This entry lists 13 films that contain silver together with their surface energy and mean nearest-neighbour distance, which I obtained from SevenNet-l3i5 calculations in SevenNet.

| crystal | crystal structure | film | surface energy (J/m²) | mean nearest-neighbour distance (Å) |
|---|---|---|---|---|
| CuAgS(010) | Cmcm | 6.7 Å | 0.273 | 2.28 |
| Ag2SiSe3(100) | Cmc2_1 | 6.0 Å | 0.070 | 2.39 |
| KAg3Se2(110) | C2/m | 8.5 Å | 0.140 | 2.64 |
| AgGaS2(110) | I-42d | 18.0 Å | 0.352 | 2.35 |
| Mg3Ag(0001) | P6_3/mmc | 7.3 Å | 0.510 | 2.98 |
| AlAgO2(11-20) | R-3m | 7.2 Å | 1.075 | 1.91 |
| Sr2AgO4(001) | I4/mmm | 18.7 Å | 0.555 | 2.18 |
| CoAgAs2(11-20) | P-3m1 | 5.7 Å | 0.890 | 2.41 |
| Co2AgIr(110) | Pmmm | 8.5 Å | 1.661 | 2.46 |
| LaAgO2(11-20) | R-3m | 3.8 Å | 0.524 | 2.08 |
| Ag2Au7(10-10) | P-31m | 8.6 Å | 0.974 | 2.86 |
| Ag2Te(010) | P2_1/c | 6.8 Å | 0.120 | 2.75 |
| Ag2GeTeS2(010) | Imm2 | 5.9 Å | 0.191 | 2.39 |

As far as I can tell, the surface energy and the mean nearest-neighbour distance vary independently in this table. In this set the mean nearest-neighbour distance is smallest for AlAgO2(11-20) (1.91 Å) and largest for Mg3Ag(0001) (2.98 Å).